This table lists 10 films with (110) faces. For each one it gives the work function, surface energy and mean nearest-neighbour distance. All values were calculated with PBEsol in VASP 6.6.1.

| crystal | crystal structure | film | work function (eV) | surface energy (J/m²) | mean nearest-neighbour distance (Å) |
|---|---|---|---|---|---|
| NiMo(110) | P4/mmm | 9.2 Å | 4.364 | 2.87 | 2.52 |
| FeCoNi2B2(110) | Fmm2 | 3.6 Å | 4.615 | 2.78 | 1.94 |
| HfRu(110) | CsCl type | 6.8 Å | 4.500 | 2.61 | 2.72 |
| Al4CoRh2Ru(110) | P4mm | 4.2 Å | 4.836 | 2.45 | 2.49 |
| NbFeSb(110) | half-Heusler | 8.3 Å | 4.263 | 2.20 | 2.43 |
| Al2Ru(110) | I4/mmm | 17.7 Å | 4.521 | 1.96 | 2.55 |
| CdO(110) | rock salt | 6.7 Å | 5.040 | 1.32 | 2.25 |
| NbAs2(110) | I4/mmm | 12.0 Å | 4.351 | 0.95 | 2.65 |
| LaSb2(110) | Cmce | 8.9 Å | 3.612 | 0.94 | 3.01 |
| YScAs2(110) | P4/mmm | 11.2 Å | 4.174 | 0.74 | 2.75 |

The mean nearest-neighbour distance and the work function mostly pull in opposite directions. The crystals with the larger mean nearest-neighbour distance tend to have the smaller work function. Here's an exception. The mean nearest-neighbour distance of HfRu(110), 2.72 Å, is larger than the 2.43 Å of NbFeSb(110). Even so, the work function of HfRu(110) is larger: 4.500 eV, where NbFeSb(110) has 4.263 eV. Which crystal has the largest mean nearest-neighbour distance? That's LaSb2(110), at 3.01 Å. The smallest belongs to FeCoNi2B2(110), at 1.94 Å.